The following table gives calculated values of distance to the site's neighbours, maximum atomic spin moment and gap between filled and empty levels for 12 point defects in crystals that contain bismuth. All values were obtained with PBEsol in the unnamed plane-wave code.

```
crystal      crystal structure                             defect  mean distance to neighbours (Å)  max. spin moment of an atom (μB)  gap between filled and empty levels (eV)
AgMo2BiO8                  I-4         Pb-doped, cell of 48 atoms                            2.545                             0.068                                      0.00
NaTi2BiO6                   R3         Sb-doped, cell of 40 atoms                            2.024                             0.089                                      0.00
BiVO4                   I4_1/a         Ge-doped, cell of 24 atoms                            2.447                             0.132                                      0.29
SrBi2O6                  P-31m         Ge-doped, cell of 27 atoms                            1.912                             0.143                                      0.00
Ti4Bi2O11                 C2/m          P-doped, cell of 34 atoms                            2.195                             0.148                                      0.07
Li3BiO4                   P2/c                            4.17% F                            2.231                             0.202                                      0.00
YCd2BiBr2O4                 Pm                            12.5% S                            2.508                             0.373                                      0.20
TaBiO4                     P-1          P-doped, cell of 24 atoms                            2.511                             0.483                                      0.49
Bi2SeO2                 I4/mmm                             10% Ru                            2.465                             0.656                                      0.00
Bi4Sb2Te9                    –  Ti-doped, sheet, cell of 30 atoms                            2.826                             0.701                                      0.00
ScFeBi2O6                   R3                           4.17% Cl                            2.859                             3.487                                      0.00
ScBiSb2Se6                   –  Mn-doped, sheet, cell of 40 atoms                            2.607                             3.516                                      0.28
```

The distance to the site's neighbours and the maximum atomic spin moment rise together in most cases, though not in every pair of crystals. Pb-doped AgMo2BiO8 departs from this tendency. Its distance to the site's neighbours is larger than that of Li3BiO4 with 4.17% F (2.545 Å against 2.231 Å), yet its maximum atomic spin moment is smaller (0.068 μB against 0.202 μB). For Ti-doped Bi4Sb2Te9 and ScFeBi2O6 with 4.17% Cl the distance to the site's neighbours is practically the same (2.826 Å and 2.859 Å), whereas the maximum atomic spin moment is not (0.701 μB and 3.487 μB). The maximum atomic spin moment is largest for Mn-doped ScBiSb2Se6, at 3.516 μB, and smallest for Pb-doped AgMo2BiO8, at 0.068 μB.